## The density of states near the Fermi level and substitution energy of gallium-doped crystals

We consider here 13 gallium-doped crystals, whose density of states near the Fermi level and substitution energy were computed with PBEsol in VASP 6.6.1 and are listed in the table that follows.

\begin{tabular}{lrrrr}
\hline
crystal & crystal structure & defect & DOS within 0.4 eV of the Fermi level (states/eV per atom) & substitution energy (eV) \\
\hline
TiN & rock salt & Ga-doped, cell of 32 atoms & 0.4 & 4.328 \\
Co3PdSi4 & R3 & Ga-doped, cell of 32 atoms & 0.4 & 3.272 \\
Ti4As3 & I-43d & Ga-doped, cell of 28 atoms & 0.7 & 0.994 \\
MnCo2Si & Heusler & Ga-doped, cell of 32 atoms & 0.4 & 0.769 \\
VW3Si6Ge2 & C2/m & Ga-doped, cell of 36 atoms & 0.3 & 0.657 \\
AlRu & R-3m & Ga-doped, −1.5\% biaxial strain in the (111) plane, cell of 32 atoms & 0.7 & 0.610 \\
Ni3IrSi4 & Pm & Ga-doped, cell of 32 atoms & 0.3 & 0.441 \\
Pd2Si & antifluorite & Ga-doped, cell of 24 atoms & 0.4 & 0.264 \\
CaSi2 & R-3m & Ga-doped, cell of 48 atoms & 0.2 & 0.206 \\
Al5Ni3 & C2/m & Ga-doped, cell of 32 atoms & 0.4 & 0.188 \\
YAl2Ge2 & P-3m1 & Ga-doped, cell of 30 atoms & 0.3 & 0.069 \\
Cd3GeS4 & R3m & Ga-doped, cell of 32 atoms & 0.1 & -0.218 \\
CdPt3 & Cu3Au type & Ga-doped, cell of 32 atoms & 0.8 & -0.975 \\
\hline
\end{tabular}

One looks in vain here for a systematic link between the density of states near the Fermi level and the substitution energy. Of the crystals in the table, Ga-doped TiN has the highest substitution energy, at 4.328 eV, and Ga-doped CdPt3 the lowest, at -0.975 eV.

Only neutral defects are considered here, and their energies assume that atoms are exchanged with the pure elements.